## Drude plasma energy and basal-plane product of resistivity and mean free path across crystals of two elements

Here are 6 crystals of two elements. We calculated their Drude plasma energy and basal-plane product of resistivity and mean free path with PBEsol, using the unnamed plane-wave code. The mean atomic mass isn't a calculated result. It follows straight from the formula.

| crystal | structure | mean atomic mass (u) | Drude plasma energy (eV) | basal-plane product of resistivity and mean free path (×10⁻¹⁶ Ω m²) |
|---|---|---|---|---|
| Ru2Ge3 | I4/mmm | 84.01 | 4.431 | 10.3 |
| Nb2Ru | I4/mmm | 95.63 | 5.807 | 7.7 |
| LiAg | P4/nmm | 57.41 | 6.319 | 10.8 |
| PdRu | P4/nmm | 103.75 | 7.203 | 4.2 |
| V3W | P4/mmm | 84.17 | 7.620 | 4.4 |
| Ru2Mo | I4/mmm | 99.36 | 7.929 | 4.0 |

For the basal-plane product of resistivity and mean free path, the two ends are LiAg at 10.8 ×10⁻¹⁶ Ω m² and Ru2Mo at 4.0 ×10⁻¹⁶ Ω m². The mean atomic mass and the basal-plane product of resistivity and mean free path mostly pull in opposite directions. The crystals with the higher mean atomic mass tend to have the smaller basal-plane product of resistivity and mean free path. The trend isn't perfect. Compare Nb2Ru with V3W. Mean atomic mass: 95.63 u and 84.17 u. Basal-plane product of resistivity and mean free path: 7.7 ×10⁻¹⁶ Ω m² and 4.4 ×10⁻¹⁶ Ω m². So Nb2Ru has the higher mean atomic mass, but its basal-plane product of resistivity and mean free path is larger. Compare Ru2Ge3 and V3W. The mean atomic mass is almost the same, 84.01 u and 84.17 u. The basal-plane product of resistivity and mean free path isn't: 10.3 ×10⁻¹⁶ Ω m² against 4.4 ×10⁻¹⁶ Ω m².